## A table of point defects in crystals that contain tellurium with their outward shift of the neighbours and maximum shift of a host atom

Here we collect 13 point defects in crystals that contain tellurium together with their outward shift of the neighbours and maximum shift of a host atom. Every value was calculated with PET-OMAD-S, using UPET 0.3.1.

| crystal | crystal structure | defect | mean outward shift of neighbours (Å) | max. shift of a host atom (Å) |
|---|---|---|---|---|
| ZnHg2Te3 | Cm | Zn vacancy (site 1 of 2), cell of 23 atoms | -0.2 | 0.28 |
| GeTe | R3m | Ge-on-Te antisite, −1.6% biaxial strain in the (0001) plane, cell of 32 atoms | -0.2 | 0.25 |
| ZnHgTeS | R3m | Hg vacancy, cell of 27 atoms | -0.1 | 0.24 |
| ZnTe | P6_222 | Zn vacancy, cell of 23 atoms | -0.1 | 0.17 |
| Bi2Sb2Te5S | P1 | Te vacancy (site 5 of 5), cell of 29 atoms | -0.1 | 0.22 |
| AuPd2Te6 | P-31m | Pd-on-Te antisite, cell of 27 atoms | -0.1 | 0.39 |
| Ge2TeSe | Cm | Se-on-Te antisite (site 1 of 3), cell of 36 atoms | -0.1 | 0.14 |
| Bi5SbTe9 | – | Te vacancy (site 5 of 9), sheet, cell of 29 atoms | -0.1 | 0.14 |
| FeTe2 | Pnnm | Fe vacancy, cell of 23 atoms | 0.0 | 0.06 |
| CdPbTe2 | R-3m | Cd-on-Te antisite, cell of 28 atoms | 0.1 | 0.15 |
| Hg3Te2Se | P3m1 | Hg-on-Te antisite (site 2 of 2), cell of 24 atoms | 0.2 | 0.21 |
| PtTe | R-3m | Te-on-Pt antisite, +1% biaxial strain in the (0001) plane, cell of 28 atoms | 0.2 | 0.35 |
| TiSn3Te4S4 | R3m | S vacancy (next to 2 Sn and 1 Ti), cell of 23 atoms | 0.2 | 0.61 |

For these crystals, the outward shift of the neighbours does not rise or fall in any regular way with the maximum shift of a host atom.